### Table of electron affinity and ionisation energy for films with (001) faces

The table below lists 9 films with (001) faces with their electron affinity and ionisation energy, all calculated with PBE0@PBE in GPAW. Before these calculations, the structures were relaxed with a different method, PBE.

```
crystal,crystal structure,film,electron affinity (eV),ionisation energy (eV)
KF(001),rock salt,13.5 Å,0.40,8.178
K3BrCl2(001),Immm,20.7 Å,0.86,7.063
KNaTe(001),Pnma,18.8 Å,1.28,4.496
AlPO4(001),P2_1,4.5 Å,1.85,10.007
Ta3N5(001),Cmcm,15.5 Å,2.78,5.821
NbInO4(001),P2/c,10.4 Å,3.34,8.394
AgCl(001),rock salt,11.2 Å,3.83,7.208
Mg3Zn2O5(001),Immm,15.1 Å,3.95,7.559
RuTe2(001),Pa-3,6.5 Å,4.08,5.700
```

The ionisation energy ranges from 4.496 eV for KNaTe(001) up to 10.007 eV for AlPO4(001). The electron affinity does not follow the ionisation energy in any clear way across this table. For the 3 crystals that contain oxygen, the mean ionisation energy comes to 8.653 eV. The remaining crystals average 6.411 eV.